For 13 crystals of the CsCl type, I calculated the product of resistivity and mean free path and density of states near the Fermi level with PBEsol in FLEUR MaX-R8.1. The results are in the table below.

```
crystal  resistivity × mean free path (×10⁻¹⁶ Ω m²)  DOS within 0.2 eV of the Fermi level (states/eV per atom)
ZnAu                                           8.16                                                        0.2
MgAg                                           9.11                                                        0.3
LiAg                                           9.31                                                        0.3
AlCu                                           9.18                                                        0.3
ScAl                                          19.99                                                        0.4
AlNi                                           7.25                                                        0.4
MgRh                                           7.74                                                        0.6
LuHg                                          11.99                                                        0.7
AlRu                                           5.54                                                        0.8
GaRu                                           5.70                                                        0.9
LaZn                                          10.69                                                        1.0
TiAl                                           8.28                                                        1.2
MgSc                                           9.92                                                        1.2
```

There is no evident connection between the product of resistivity and mean free path and the density of states near the Fermi level among these crystals. ZnAu and TiAl have nearly the same product of resistivity and mean free path (8.16 ×10⁻¹⁶ Ω m² and 8.28 ×10⁻¹⁶ Ω m²) but clearly different values of density of states near the Fermi level (0.2 states/eV per atom and 1.2 states/eV per atom).